Results for single layers: effective hole mass, minimum direct gap and effective electron mass

The table below lists the effective hole mass, minimum direct gap and effective electron mass of 6 single layers. All values were calculated with PBEsol in GPAW 26.7.0. The calculations were performed on crystal structures previously relaxed with r2SCAN+D3(BJ).

| crystal | hole mass (mₑ) | minimum direct gap (eV) | electron mass (mₑ) |
|---|---|---|---|
| BiSbTeSe2 | 0.49 | 1.173 | 0.1 |
| MoTeSe | 0.77 | 1.268 | 0.6 |
| MoSe2 | 0.61 | 1.452 | 0.5 |
| GaInTeSe | 3.31 | 1.704 | 0.1 |
| BiTeCl | 1.28 | 1.786 | 0.1 |
| GaInS2 | 3.28 | 2.031 | 0.2 |

In most cases, a larger minimum direct gap goes together with a larger effective hole mass. Comparing MoSe2 with MoTeSe shows an exception. The minimum direct gap of MoSe2 is larger (1.452 eV against 1.268 eV), while its effective hole mass is smaller (0.61 mₑ against 0.77 mₑ).